### Elastic constant C44, volume per atom, shear modulus and elastic constant C33 computed for crystals that contain bismuth

Calculations with LDA in SIESTA 5.4.2 were carried out for 7 crystals that contain bismuth, and the resulting elastic constant C44, volume per atom, shear modulus and elastic constant C33 are tabulated below.

```
crystal    structure  C44 (GPa)  volume per atom (Å³)  shear modulus (GPa)  C33 (GPa)
SrMg2Bi2       P-3m1       29.0                 30.40                 26.1       66.2
GaInBiAs         R3m       21.2                 29.43                 23.9       94.3
BiSbTeSe2        R3m       39.0                 28.50                 28.8       62.1
Ge2Bi2Se5      P-3m1       45.8                 25.11                 34.8       69.7
BiSbS3           R3m       40.5                 23.81                 32.2       60.2
Bi2SeO2       I4/mmm       29.6                 18.16                 42.2      136.9
In3BiO6           R3       53.8                 13.42                 54.2      170.7
```

The largest volume per atom in the table is found for SrMg2Bi2 (30.40 Å³), the smallest for In3BiO6 (13.42 Å³). Crystals with a higher shear modulus tend to have a smaller volume per atom. This does not hold for SrMg2Bi2 and GaInBiAs. The shear modulus of SrMg2Bi2 is higher, 26.1 GPa against 23.9 GPa, while its volume per atom is larger, 30.40 Å³ against 29.43 Å³.

It should be kept in mind that volumes calculated with LDA are usually slightly below measured values. The densities are therefore slightly too high.